We ran r2SCAN calculations in the unnamed code on 11 crystals that contain palladium, and the table shows the resulting mean nearest-neighbour distance and density of states near the Fermi level.

\begin{tabular}{lrrr}
\hline
crystal & structure & mean nearest-neighbour distance (Å) & DOS within 0.2 eV of the Fermi level (states/eV per atom) \\
\hline
BaPdSe3 & P6\_3/mmc & 2.72 & 0.20 \\
InNiCuPd & Pmmm & 2.66 & 0.30 \\
SrPdP & P6\_3/mmc & 2.68 & 0.54 \\
PdPt3Si3Ge & Pm & 2.43 & 0.24 \\
CdPd & WC type & 2.80 & 0.36 \\
TaPd8 & I4/mmm & 2.72 & 0.70 \\
CdPd & CsCl type & 2.80 & 0.38 \\
LaInPd & P-62m & 2.96 & 0.73 \\
GaPd & CsCl type & 2.67 & 0.32 \\
Ni2Pd4Si3 & Amm2 & 2.37 & 0.22 \\
PdPt3Si4 & Pm & 2.42 & 0.23 \\
\hline
\end{tabular}

LaInPd shows the largest mean nearest-neighbour distance in this set, 2.96 Å, and Ni2Pd4Si3 the smallest, 2.37 Å. Sorting the table by mean nearest-neighbour distance shows the density of states near the Fermi level mostly rising with it, so crystals with a larger mean nearest-neighbour distance usually have a higher density of states near the Fermi level. The tendency does not hold for BaPdSe3 and InNiCuPd. Although the mean nearest-neighbour distance of BaPdSe3 is larger (2.72 Å against 2.66 Å), its density of states near the Fermi level is lower than that of InNiCuPd (0.20 states/eV per atom against 0.30 states/eV per atom). The same happens with CdPd (WC type) and SrPdP: although the mean nearest-neighbour distance of CdPd (WC type) is larger (2.80 Å compared with 2.68 Å), the density of states near the Fermi level of CdPd (WC type) is lower, at 0.36 states/eV per atom against 0.54 states/eV per atom for SrPdP.